# Crystals that contain oxygen: density, elastic constant C11 and elastic constant C12

For 14 crystals that contain oxygen, the density, elastic constant C11 and elastic constant C12 were calculated with SevenNet-l3i5, using SevenNet, and are collected in the table that follows. The column of mean atomic masses is derived from the formulas and not from the calculations.

```
crystal                    density (g/cm³)  C11 (GPa)  mean atomic mass (u)  C12 (GPa)
Cs3CuO (P6_3/mmc)                    4.019      17.99                    96          7
Sr2ReGeO6 (P-3m1)                    6.402     117.55                    53         43
LiBiO2 (P6_3/mmc)                    5.877     119.41                    62         55
GaCuSO (P3m1)                        4.936      81.50                    45         58
CaTeO4 (I4_1/a)                      4.683     125.99                    39         74
SiCO4 (I4_1md)                       2.949     313.91                    17         75
SrHfO3 (cubic perovskite)            7.347     339.37                    63         77
La2ScAlO6 (P4/mmm)                   6.018     305.31                    45        109
LaYFe2O6 (P-3m1)                     5.247     187.65                    44        114
Zn2CuO3 (I4/mmm)                     6.780     258.61                    40        116
CuO (P6_3mc)                         5.650     138.98                    40        138
CuO (rock salt)                      6.946     190.91                    40        162
Lu4Ti3O12 (R-3)                      8.002     336.91                    54        164
LiScCu2O4 (P4/mmm)                   4.856     332.73                    30        192
```

The highest elastic constant C12 in the table belongs to LiScCu2O4 (192 GPa), the lowest to Cs3CuO (7 GPa). On the whole, crystals with a higher elastic constant C12 also have a higher elastic constant C11.

One exception is CuO (P6_3mc). Its elastic constant C12 of 138 GPa exceeds the 75 GPa of SiCO4, while its elastic constant C11, at 138.98 GPa, is lower than that of SiCO4, at 313.91 GPa. The tendency also fails for CuO (rock salt) compared with SrHfO3. The elastic constant C12 of CuO (rock salt) is higher, 162 GPa as opposed to 77 GPa, yet CuO (rock salt) has the lower elastic constant C11, 190.91 GPa as against 339.37 GPa. The elastic constant C12 hardly distinguishes CaTeO4 (74 GPa) from SiCO4 (75 GPa). The elastic constant C11, however, does: 125.99 GPa for CaTeO4, 313.91 GPa for SiCO4.